Computed minimum direct gaps for crystals that contain copper

For 12 crystals that contain copper we calculated the minimum direct gaps with PBEsol, using Elk 10.4.9. The results are collected in the table below. The mean atomic mass in the table is not a calculated result. It follows directly from the formula.

```
crystal    structure  minimum direct gap (eV)  mean atomic mass (u)
Li2CuCl3       P-3m1                    2.501                  30.6
VCu3S4         P-43m                    1.406                  46.2
CuH         wurtzite                    1.393                  32.3
VCu3Se4        P-43m                    1.218                  69.7
GaInCu2O4      P-3m1                    0.976                  47.0
AlCuO2          R-3m                    0.961                  30.6
VCu3Te4        P-43m                    0.895                  94.0
Cu3AgO2         R-3m                    0.781                  55.1
KCuTe       P6_3/mmc                    0.648                  76.7
CuCl        wurtzite                    0.606                  49.5
CdCu2SnO4       C2/m                    0.439                  52.8
GaCuTe2        I-42d                    0.336                  97.1
```

The table shows an inverse tendency between mean atomic mass and minimum direct gap. A higher mean atomic mass mostly comes with a smaller minimum direct gap. When VCu3Te4 and CdCu2SnO4 are compared, the tendency is reversed: VCu3Te4 has the higher mean atomic mass, 94.0 u against 52.8 u, yet its minimum direct gap is larger, 0.895 eV against 0.439 eV. The mean minimum direct gap is 0.626 eV among the 3 crystals that contain tellurium and 1.142 eV among those that do not.